Computed electron affinity, band gap and ionisation energy of films with (110) faces

For 6 films with (110) faces, the electron affinity, band gap and ionisation energy were calculated with PBEsol in SIESTA 5.4.2. The results are given below. The crystal structures were relaxed with HSE06 before these calculations.

\begin{tabular}{lrrrrr}
\hline
crystal & crystal structure & film & electron affinity (eV) & band gap (eV) & ionisation energy (eV) \\
\hline
Mg3BN3(110) & P4/mmm & 10.9 Å & 3.1 & 0.559 & 3.67 \\
AlWO4(110) & C2/m & 14.5 Å & 4.6 & 0.757 & 5.35 \\
HfCu2Se3(110) & C2/m & 7.5 Å & 4.0 & 1.296 & 5.35 \\
Cu2SiS3(110) & Cmc2\_1 & 16.3 Å & 3.8 & 1.510 & 5.30 \\
MgZnSe2(110) & I-42d & 8.2 Å & 3.6 & 2.522 & 6.09 \\
ZnCN2(110) & I-42d & 15.5 Å & 2.7 & 3.325 & 6.03 \\
\hline
\end{tabular}

As a rule, the band gap rises as the ionisation energy rises, although individual crystals deviate. The tendency does not hold for AlWO4(110) and Cu2SiS3(110). Although AlWO4(110) has a higher ionisation energy (5.35 eV against 5.30 eV), its band gap is smaller (0.757 eV against 1.510 eV). At 3.325 eV, the band gap of ZnCN2(110) is the largest in the set. The band gap of Mg3BN3(110), 0.559 eV, is the smallest.